Net spin moments per atom for a set of crystals that contain selenium

This entry covers 11 crystals that contain selenium. Their net spin moments per atom were calculated with rSCAN, using VASP. PBEsol was used for the preceding structure relaxation. The column of mean atomic mass comes from the formula, not from the calculations.

```
crystal     structure  net moment per atom (μB)  mean atomic mass (u)
VSe              Cmcm                      0.00                  65.0
Zr2HfTiSe8       Pmm2                      0.07                  86.7
TiNb2VSe8          Cm                      0.16                  76.4
VPt2Te2Se4       C2/m                      0.20                 112.5
NbCr2AlSe6         R3                      0.40                  69.8
TaCr2AlSe6         R3                      0.41                  78.6
AlFeBi2Se6         R3                      0.50                  97.5
Cr2AlSbSe6         R3                      0.60                  72.7
VCr2AlSe6          R3                      0.80                  65.6
MnCdSe2          P3m1                      1.25                  81.3
MnSe        NiAs type                      2.22                  67.0
```

Of all entries, MnSe shows the largest net spin moment per atom (2.22 μB). The smallest net spin moment per atom belongs to VSe (0.00 μB). The mean atomic mass and the net spin moment per atom show no clear relation in this table. VCr2AlSe6 0.80 μB, NbCr2AlSe6 0.40 μB, TaCr2AlSe6 0.41 μB: one element is replaced by the one below it in the same group. The net spin moment per atom follows no single direction.